**Volume per atom, longitudinal speed of sound, elastic constant C44 and density of crystals that contain titanium**

For 9 crystals that contain titanium, I calculated volume per atom, longitudinal speed of sound, elastic constant C44 and density with optB88-vdW in SIESTA, and the table collects them.

```
crystal     structure  volume per atom (Å³)  longitudinal speed of sound (km/s)  C44 (GPa)  density (g/cm³)
TiN         rock salt                   9.6                               10.08     166.89            5.337
TiO2         P4_2/mnm                  10.6                                9.25     116.63            4.167
ZrTiN2         P4/mmm                  11.1                                8.69     132.93            6.266
TiMnCo2       Heusler                  12.4                                6.05      96.93            7.408
TiCo2Sn       Heusler                  14.1                                5.73      90.66            8.377
Ba2TiPbO6       Fm-3m                  14.7                                5.85      82.40            7.075
TiZn3      Cu3Au type                  14.8                                4.95      78.74            6.829
TiPd3      Cu3Au type                  15.1                                5.46     109.71           10.109
TiPt3      Cu3Au type                  15.4                                4.72     135.47           17.025
```

There is a tendency for volume per atom and longitudinal speed of sound to move in opposite directions: where the volume per atom is larger, the longitudinal speed of sound is usually lower. Compare Ba2TiPbO6 with TiCo2Sn: Ba2TiPbO6 has the larger volume per atom, 14.7 Å³ against 14.1 Å³, while its longitudinal speed of sound of 5.85 km/s is higher than the 5.73 km/s of TiCo2Sn.